For this part of the report, 9 crystals of space group Cmcm were calculated with PBE0 in VASP 6.6.1, and their band gaps are given in the table. For the geometry, structures that had previously been relaxed with r2SCAN were used. The mean atomic mass was not calculated in the runs. It was worked out from the chemical formula.

```
crystal,mean atomic mass (u),band gap (eV)
C,12.01,4.799
MgVO3,24.65,4.783
CsCu2Cl3,61.06,4.418
CrPO4,24.49,4.355
VCdO3,42.27,3.817
TaVO5,44.56,3.008
BaSe3,93.56,1.754
AlIn3Te4,110.23,1.373
GaIn3Te4,115.57,1.141
```

Crystals with a larger band gap tended to have a lower mean atomic mass. CsCu2Cl3 and VCdO3 went against this. With 4.418 eV, CsCu2Cl3 had a larger band gap than VCdO3, which had 3.817 eV. Even so, the mean atomic mass of CsCu2Cl3, 61.06 u, was higher than that of VCdO3, 42.27 u. The largest band gap in the table was found for C, at 4.799 eV, while the smallest band gap was that of GaIn3Te4, at 1.141 eV.